# Results for point defects in crystals that contain sulfur: distance to the site's neighbours, maximum gap near the Fermi level and change in volume per atom

Below are distance to the site's neighbours, maximum gap near the Fermi level and change in volume per atom of 10 point defects in crystals that contain sulfur, all computed with vdW-DF-cx using SIESTA 5.4.2.

| crystal | crystal structure | defect | mean distance to neighbours (Å) | max. gap near the Fermi level (eV) | change in volume (%) |
|---|---|---|---|---|---|
| In2SeS | R3m | I-doped, cell of 28 atoms | 3.0094 | 0.33 | 3.729 |
| HfS2 | CdI2 type | P-doped, cell of 27 atoms | 2.5572 | 0.42 | -1.506 |
| ScZrAgS4 | Imma | O-doped, cell of 28 atoms | 2.2134 | 0.52 | -2.890 |
| GeS2 | P4_2/nmc | Se-doped, cell of 24 atoms | 2.4761 | 0.92 | 1.615 |
| Al3GaS6 | R3 | 16.7% P | 2.5305 | 1.05 | 2.096 |
| Al4Se3S | R3m | Ga-doped, cell of 32 atoms | 2.5051 | 1.14 | -0.065 |
| CdS | wurtzite | Cl-doped, cell of 36 atoms | 2.7496 | 1.20 | 1.796 |
| Zn4CdSe2S3 | R3m | P-doped, cell of 30 atoms | 2.3056 | 1.26 | -1.084 |
| ZnCd3S4 | P-43m | Li-doped, cell of 32 atoms | 2.4166 | 1.52 | 0.037 |
| Li3NbS4 | P-43m | 16.7% Ga | 2.6922 | 1.83 | 5.601 |

- Values of change in volume per atom run from -2.890 % (O-doped ScZrAgS4) up to 5.601 % (Li3NbS4 with 16.7% Ga).
- Broadly, a crystal with a larger change in volume per atom also has a larger distance to the site's neighbours.
- One case against the tendency is Se-doped GeS2 versus P-doped HfS2: change in volume per atom 1.615 % against -1.506 %, but distance to the site's neighbours 2.4761 Å against 2.5572 Å, so the distance to the site's neighbours of Se-doped GeS2 is smaller.